Crystals of space group I4/mmm: densities of states near the Fermi level

This table contains 8 crystals of space group I4/mmm. Their densities of states near the Fermi level were not taken from experiment but calculated with SG4 in VASP 6.6.1. The crystal structures used here had been relaxed beforehand with r2SCAN. The mean atomic mass listed in the table follows from the formula of each crystal rather than from the computed results.

| crystal | DOS within 0.2 eV of the Fermi level (states/eV per atom) | mean atomic mass (u) |
|---|---|---|
| AlAg8 | 0.3 | 98.88 |
| ZrHf3N4 | 0.3 | 85.34 |
| ZrTi3N4 | 0.4 | 36.36 |
| ZrNb3N4 | 0.5 | 53.25 |
| ZrV3N4 | 0.9 | 37.51 |
| Sr2AlO4 | 1.0 | 38.03 |
| AlPd8 | 1.1 | 97.59 |
| TaNb6 | 1.5 | 105.48 |

Although the mean atomic mass is almost equal for AlAg8 and AlPd8, at 98.88 u and 97.59 u, the density of states near the Fermi level differs markedly: 0.3 states/eV per atom for AlAg8 against 1.1 states/eV per atom for AlPd8. The mean atomic mass and the density of states near the Fermi level appear to be unrelated for the crystals listed here. When the table is divided into the 4 crystals that contain zirconium and the rest, mean values of the density of states near the Fermi level of 0.5 states/eV per atom and 1.0 states/eV per atom are found.